**Crystals that contain thallium: calculated band gaps**

This table holds calculated values, not measured ones: the band gaps of 12 crystals that contain thallium, obtained with LDA in Quantum ESPRESSO. Before these calculations, I relaxed the crystal structures with r2SCAN. Unlike the other columns, the mean atomic mass follows from the formula alone.

| crystal | structure | mean atomic mass (u) | band gap (eV) |
|---|---|---|---|
| YTlAu2 | Heusler | 172 | 0.000 |
| TlAuPd2 | P4_2/mmc | 154 | 0.000 |
| TlAu3S2 | C2/m | 143 | 0.525 |
| Tl3AsSe3 | R3m | 132 | 0.662 |
| Tl3AsSe2S | Cm | 125 | 0.620 |
| Tl3AsSeS2 | Cm | 119 | 0.910 |
| CsTlBr3 | Fm-3m | 115 | 0.295 |
| YTlSe2 | I4/mcm | 113 | 1.299 |
| TaTlO3 | Fd-3m | 87 | 0.324 |
| Cs2ScTlCl6 | P4/mmm | 73 | 0.000 |
| Rb2ScTlCl6 | P4/mmm | 63 | 0.000 |
| TlBS3 | P2_1/c | 62 | 1.455 |

In mean atomic mass, Rb2ScTlCl6 and TlBS3 are nearly twins (63 u and 62 u). In band gap they are not, with 0.000 eV for Rb2ScTlCl6 and 1.455 eV for TlBS3. As far as this table goes, the band gap does not follow the mean atomic mass in any recognisable way. The 4 crystals that contain sulfur have a mean band gap of 0.878 eV, the others one of 0.323 eV.